## Table of elastic constant C33 and Young's modulus for crystals of three elements

For 11 crystals of three elements, we calculated the elastic constant C33 and Young's modulus with PET-OMat-S, using UPET, and collect the results in the following table.

| crystal | structure | C33 (GPa) | Young's modulus (GPa) |
|---|---|---|---|
| NaLi6Sc | R-3m | 25.75 | 11 |
| K4PbP2 | R-3m | 29.45 | 21 |
| In3SbP2 | I-4m2 | 68.52 | 62 |
| Sr3Te2Se | P-6m2 | 73.89 | 49 |
| Sc3AlCu2 | P4/mmm | 104.74 | 104 |
| Ti2CuRh | P4mm | 182.32 | 150 |
| GaBP2 | P-4m2 | 208.74 | 185 |
| NiCu3Ru | I4mm | 208.97 | 162 |
| Y5P2N3 | R-3m | 232.81 | 189 |
| MgGeN2 | P3m1 | 285.47 | 180 |
| Nb2AlN | P6_3/mmc | 302.28 | 208 |

At the two ends of the range in Young's modulus are Nb2AlN, with 208 GPa, and NaLi6Sc, with 11 GPa. Looking down the table, one sees that the Young's modulus mostly follows the elastic constant C33: crystals with a higher elastic constant C33 usually have a higher Young's modulus. A comparison of Sr3Te2Se with In3SbP2 runs against this tendency: Sr3Te2Se has a higher elastic constant C33 (73.89 GPa against 68.52 GPa), and yet its Young's modulus, 49 GPa, is lower than the 62 GPa of In3SbP2. For the 3 crystals that contain nitrogen, the mean Young's modulus comes to 192 GPa. The other crystals give a mean of 93 GPa.